This table gives the density of states near the Fermi level, maximum zone-centre phonon frequency without LO shift and volume per atom of 18 crystals of space group P6/mmm as calculated with r2SCAN in GPAW. The column of mean atomic mass comes from the formula, not from the calculations.

| crystal | DOS within 0.2 eV of the Fermi level (states/eV per atom) | mean atomic mass (u) | max. phonon at Γ, no LO shift (cm⁻¹) | volume per atom (Å³) |
|---|---|---|---|---|
| AlB2 | 0.117 | 16.20 | 1003 | 8.5 |
| LiZn2 | 0.255 | 45.90 | 303 | 14.6 |
| Zn2Cd | 0.267 | 81.06 | 187 | 17.4 |
| ScB2 | 0.280 | 22.19 | 759 | 10.1 |
| NbAu2 | 0.308 | 162.28 | 172 | 17.4 |
| Li2Ag | 0.318 | 40.58 | 397 | 16.3 |
| NbB2 | 0.322 | 38.18 | 800 | 9.2 |
| RhPb | 0.337 | 155.06 | 216 | 21.1 |
| YGa2 | 0.360 | 76.12 | 276 | 20.9 |
| BaGa5 | 0.422 | 80.99 | 169 | 22.6 |
| LaGa2 | 0.460 | 92.79 | 247 | 24.0 |
| BaSn5 | 0.491 | 121.81 | 127 | 30.4 |
| NbGa2 | 0.504 | 77.45 | 218 | 16.0 |
| LaCu2 | 0.596 | 88.67 | 183 | 20.7 |
| CdCo | 0.600 | 85.67 | 287 | 17.4 |
| LaPb2 | 0.633 | 184.44 | 86 | 31.8 |
| LaHg2 | 0.745 | 180.03 | 117 | 26.8 |
| LaAu2 | 0.748 | 177.62 | 135 | 24.5 |

Crystals with a higher mean atomic mass tend to have a lower maximum zone-centre phonon frequency without LO shift. The tendency does not hold for RhPb compared with BaGa5. With 155.06 u its mean atomic mass is higher than the 80.99 u of BaGa5, while its maximum zone-centre phonon frequency without LO shift of 216 cm⁻¹ is higher than 169 cm⁻¹.

In the maximum zone-centre phonon frequency without LO shift column, the top value is found for AlB2 and the bottom value for LaPb2, 1003 cm⁻¹ and 86 cm⁻¹ respectively. For the 3 crystals that contain boron, the maximum zone-centre phonon frequency without LO shift averages 854 cm⁻¹. The others average 208 cm⁻¹.